Results for crystals of space group I-4m2 that contain silicon, lattice parameter a and Fermi velocity

The table lists lattice parameter a and Fermi velocity for 7 crystals of space group I-4m2 that contain silicon, all calculated with PBEsol in GPAW.

```
crystal  a (Å)  mean Fermi velocity (×10⁵ m/s)
Ti2NiSi   3.59                             2.1
PtSiGe    3.85                             7.0
NiPtSi    3.90                             5.7
PdPtSi    4.04                             6.8
PtSi      4.75                             7.6
InSi      5.31                            10.4
SiPb      5.50                            12.2
```

Crystals with a higher Fermi velocity tend to have a larger lattice parameter a as well, though not in every case. Compared with NiPtSi, PtSiGe has a higher Fermi velocity, 7.0 ×10⁵ m/s against 5.7 ×10⁵ m/s, and nevertheless a smaller lattice parameter a, 3.85 Å against 3.90 Å. Range of Fermi velocity: from 2.1 ×10⁵ m/s for Ti2NiSi up to 12.2 ×10⁵ m/s for SiPb.